Calculated values of the Debye temperature, density of states near the Fermi level and shear modulus are reported for 12 crystals that contain oxygen. The unnamed code was used throughout, with PBEsol as the method.

| crystal | structure | elastic Debye temperature (K) | DOS within 0.2 eV of the Fermi level (states/eV per atom) | shear modulus (GPa) |
|---|---|---|---|---|
| La2MnCoO6 | R-3 | 398 | 0.53 | 51 |
| VO | Pm-3m | 832 | 0.59 | 165 |
| IrRuO4 | Cmmm | 507 | 0.47 | 104 |
| Y3ScO | Pm-3m | 295 | 1.17 | 30 |
| NaMoSO | R3m | 459 | 0.40 | 56 |
| Th2BiIO2 | P4mm | 253 | 0.08 | 48 |
| K2ZrRuO6 | Fm-3m | 647 | 0.48 | 100 |
| AlInAu2O4 | R-3m | 313 | 0.11 | 46 |
| SrFeO2 | P4/mmm | 524 | 0.46 | 79 |
| Ba2TiFeO6 | P4/mmm | 583 | 0.17 | 107 |
| Sc2AsO | R-3m | 492 | 0.44 | 67 |
| Sc6O | P-31m | 430 | 1.47 | 42 |

A tendency for the Debye temperature to be higher in crystals whose shear modulus is higher can be seen in the table. Contrary to this tendency, Th2BiIO2 has a higher shear modulus than Sc6O (48 GPa against 42 GPa), while its Debye temperature is lower (253 K against 430 K). The highest Debye temperature in the table is found for VO (832 K), and the lowest for Th2BiIO2 (253 K).